Tabulated are calculated mean nearest-neighbour distance, density and formation energy (MACE-MPA-0, MACE) for 8 crystals that contain boron. Unlike the other columns, the mean atomic mass is fixed by the formula alone.

| crystal | structure | mean nearest-neighbour distance (Å) | mean atomic mass (u) | density (g/cm³) | formation energy (eV/atom) |
|---|---|---|---|---|---|
| MgB2C2 | Pnnm | 1.71 | 14.0 | 2.54 | −0.1998 |
| ScBO3 | R-3c | 1.54 | 20.8 | 3.34 | −3.1795 |
| YAl4BN6 | P3m1 | 1.85 | 24.3 | 3.61 | −1.0506 |
| TiVB2 | P4/mmm | 2.20 | 30.1 | 4.69 | −0.4017 |
| LiCo6B4 | P-6m2 | 2.10 | 36.7 | 6.91 | −0.1889 |
| LiAgB2Se4 | I-4 | 2.23 | 56.5 | 4.98 | −0.3103 |
| Pd2B | I4/mcm | 2.34 | 74.5 | 10.21 | −0.0781 |
| AlGa2BSb4 | Cm | 2.50 | 83.0 | 5.15 | 0.0577 |

Among these crystals, AlGa2BSb4 shows the highest formation energy and ScBO3 the lowest, with 0.0577 eV/atom and −3.1795 eV/atom. Where the formation energy is higher, the mean nearest-neighbour distance is usually larger too. MgB2C2 and TiVB2 run against this trend. The formation energy of MgB2C2 is higher (−0.1998 eV/atom against −0.4017 eV/atom), but its mean nearest-neighbour distance is smaller (1.71 Å against 2.20 Å).